Here we list formation energy and Fermi velocity for 7 crystals that contain sulfur. The calculations used PW91 and were run in SIESTA 5.4.2.

```
crystal          formation energy (eV/atom)  mean Fermi velocity (×10⁵ m/s)
Hg2SeS (R-3m)                         -0.22                           4.569
TaInS2 (P-6m2)                        -0.97                           5.063
LaS (rock salt)                       -2.27                           6.863
ScS (rock salt)                       -2.03                           7.189
HgSnS2 (P4/mmm)                       -0.51                           7.801
In2SN (R-3m)                          -0.08                           9.180
LuS (rock salt)                       -1.94                           9.386
```

In this table, the Fermi velocity says little about the formation energy. The Fermi velocity is highest for LuS and lowest for Hg2SeS. The values are 9.386 ×10⁵ m/s and 4.569 ×10⁵ m/s.